Computed mean nearest-neighbour distance, density and band gap for selected crystals that contain fluorine

In the table, 8 crystals that contain fluorine appear with their mean nearest-neighbour distance, density and band gap. Each value was calculated with PBE in Quantum ESPRESSO.

```
crystal             mean nearest-neighbour distance (Å)  density (g/cm³)  band gap (eV)
Cs2NaScF6 (P4/mmm)                                 2.29              4.0           4.99
Na2BrF (P4/mmm)                                    2.76              2.8           4.45
MgZnF4 (I4_1/amd)                                  2.17              4.3           4.35
CsLiF2 (P4/mmm)                                    2.77              3.4           3.89
NaCuF2 (P4/mmm)                                    2.28              4.2           0.00
Ba2Ir2N3F3 (Fmm2)                                  2.25              6.3           0.00
CuGePF (P4/mmm)                                    2.23              5.0           0.00
Ag2F (CdI2 type)                                   2.50              8.4           0.00
```

The table showed a tendency for the density to be lower in crystals whose band gap was larger. For Cs2NaScF6 compared with Na2BrF, the tendency was reversed. The band gap was 4.99 eV against 4.45 eV, while the density was 4.0 g/cm³ against 2.8 g/cm³, so Cs2NaScF6 had the larger band gap and still the higher density.